### Results for point defects in crystals that contain indium: density of states near the Fermi level and distance to the site's neighbours

The following table gives the density of states near the Fermi level and distance to the site's neighbours of 13 point defects in crystals that contain indium, as calculated in VASP with r2SCAN.

```
crystal,crystal structure,defect,DOS within 0.4 eV of the Fermi level (states/eV per atom),mean distance to neighbours (Å)
InNi,CsCl type,25% Co,0.37,2.707
In2Pd2Bi,P3m1,8.33% Pb,0.39,2.875
CaIn2,Cmcm,"25% Pb, +1% biaxial strain in the (10-10) plane",0.36,3.345
SrZrIn6,P4/mmm,8.33% Al,0.45,3.226
AlIn3PN3,P3m1,"Sn-doped, cell of 32 atoms",0.10,2.109
Ga2InSb2As,P3m1,"Te-doped, cell of 24 atoms",0.11,2.846
In3Sb2P,P3m1,25% Ge,0.21,2.672
In,hcp,6.25% Cd,0.41,3.310
Na3InO2,Pmmm,"Pb-doped, cell of 24 atoms",0.22,2.442
In6PN5,P3m1,16.7% Sn,0.14,2.177
Al3InC3,P-6m2,8.33% Sn,0.18,2.185
Hf4InN3,P6_3/mmc,"P-doped, cell of 48 atoms",0.23,2.396
In2Cu3Ag3,Pmm2,25% Cd,0.28,2.837
```

In most cases, a higher density of states near the Fermi level goes together with a larger distance to the site's neighbours. One exception: P-doped Hf4InN3 has a higher density of states near the Fermi level than Te-doped Ga2InSb2As (0.23 states/eV per atom against 0.11 states/eV per atom), while the distance to the site's neighbours of P-doped Hf4InN3 is smaller (2.396 Å against 2.846 Å). The distance to the site's neighbours ranges from 2.109 Å for Sn-doped AlIn3PN3 to 3.345 Å for CaIn2 with 25% Pb. Splitting the table by whether the crystals contain nitrogen gives 3 crystals with a mean distance to the site's neighbours of 2.227 Å, and a mean of 2.845 Å for the rest.